Table contents: minimum direct gap and formation energy of 10 crystals that contain silicon, from PBE calculations performed with Quantum ESPRESSO 7.5. The mean atomic masses listed are formula-based values, not calculation results.

| crystal | structure | mean atomic mass (u) | minimum direct gap (eV) | formation energy (eV/atom) |
|---|---|---|---|---|
| SnSiO4 | Ima2 | 35.13 | 2.4 | −1.9706 |
| Hf2SiN4 | Cc | 63.01 | 2.5 | −1.3229 |
| Zr3Si3N8 | Pm | 33.57 | 2.0 | −1.0992 |
| Mg4Si2GeSnN8 | P1 | 28.55 | 2.8 | −0.8007 |
| Si2GeN4 | I-42d | 26.40 | 3.2 | −0.6563 |
| HfSi7C8 | P3m1 | 29.45 | 1.1 | −0.1791 |
| Si9Ge | R3m | 32.54 | 1.3 | 0.0080 |
| Si5Ge2 | Imma | 40.81 | 0.4 | 0.0120 |
| SiGe | C2/c | 50.36 | 0.7 | 0.0150 |
| SiSn | P3m1 | 73.40 | 0.2 | 0.2156 |

The largest minimum direct gap is found for Si2GeN4, the smallest minimum direct gap for SiSn. In most cases the minimum direct gap is smaller where the formation energy is higher. Si2GeN4 deviates from this trend: its formation energy (−0.6563 eV/atom) exceeds that of SnSiO4 (−1.9706 eV/atom), yet its minimum direct gap (3.2 eV) is larger than that of SnSiO4 (2.4 eV). Crystals that contain nitrogen (4 in total) show a mean minimum direct gap of 2.6 eV, compared with 1.0 eV for the others.